Films with (110) faces compared by band gap, ionisation energy and electron affinity

The table below lists the band gap, ionisation energy and electron affinity of 6 films with (110) faces, all calculated with HISS in the unnamed code. The crystal structures had been relaxed beforehand with PBEsol.

| crystal | film | band gap (eV) | ionisation energy (eV) | electron affinity (eV) |
|---|---|---|---|---|
| BeSnSb2(110) | 11 Å, Sb at the surface | 0.40 | 5.012 | 4.61 |
| Be5Sn5Sb6As4(110) | 11 Å, As at the surface | 0.57 | 5.160 | 4.59 |
| Be5Sn5Sb6P4(110) | 11 Å, P at the surface | 0.58 | 5.235 | 4.66 |
| Mg5Zn5Te6S4(110) | 11 Å, S at the surface | 2.78 | 6.201 | 3.42 |
| MgZnTe2(110) | 11 Å, Te at the surface | 3.08 | 6.296 | 3.22 |
| Mg5Zn5Te6Se4(110) | 11 Å, Se at the surface | 2.97 | 6.328 | 3.36 |

Looking down the electron affinity column, the largest value belongs to Be5Sn5Sb6P4(110) (4.66 eV) and the smallest to MgZnTe2(110) (3.22 eV). As a rule of thumb, the band gap tends to be smaller where the electron affinity is larger. There are exceptions. Be5Sn5Sb6P4(110) goes against this: its electron affinity is larger than that of BeSnSb2(110) (4.66 eV against 4.61 eV), yet its band gap is larger (0.58 eV against 0.40 eV). The 3 crystals that contain tellurium have a mean electron affinity of 3.33 eV. The others average 4.62 eV.